Crystals of space group C2/m and their formation energy, mean nearest-neighbour distance and density

We calculated the formation energy, mean nearest-neighbour distance and density of 10 crystals of space group C2/m with PBEsol, using SIESTA, and collected the results in the table. The formula alone determines the mean atomic mass, so that column is not a result of the calculations.

```
crystal      formation energy (eV/atom)  mean nearest-neighbour distance (Å)  mean atomic mass (u)  density (g/cm³)
TiMo2SnS8                        -0.907                                2.420                 51.25              4.3
Na4NiPdAs4                       -0.361                                2.644                 55.68              4.4
Ta2SO4                           -2.283                                1.967                 65.42              5.2
Pt2WSnS8                         -0.504                                2.416                 79.10              6.2
MgHgTe10                         -0.030                                2.864                125.07              6.5
Cd3SnTe2Se2                      -0.373                                2.862                108.64              7.1
Zr3Hf2O10                        -3.621                                2.182                 52.71              8.1
Ni3Te4                           -0.104                                2.601                 98.07              8.1
TaP2                             -0.799                                2.448                 80.97              8.6
TaNO                             -2.146                                1.944                 70.32              8.7
```

Among these crystals, TaNO has the smallest mean nearest-neighbour distance (1.944 Å) and MgHgTe10 the largest (2.864 Å). Crystals with a larger mean nearest-neighbour distance mostly have a higher formation energy as well. An exception is Cd3SnTe2Se2: its mean nearest-neighbour distance is larger than that of Ni3Te4 (2.862 Å against 2.601 Å), yet its formation energy is lower (-0.373 eV/atom against -0.104 eV/atom).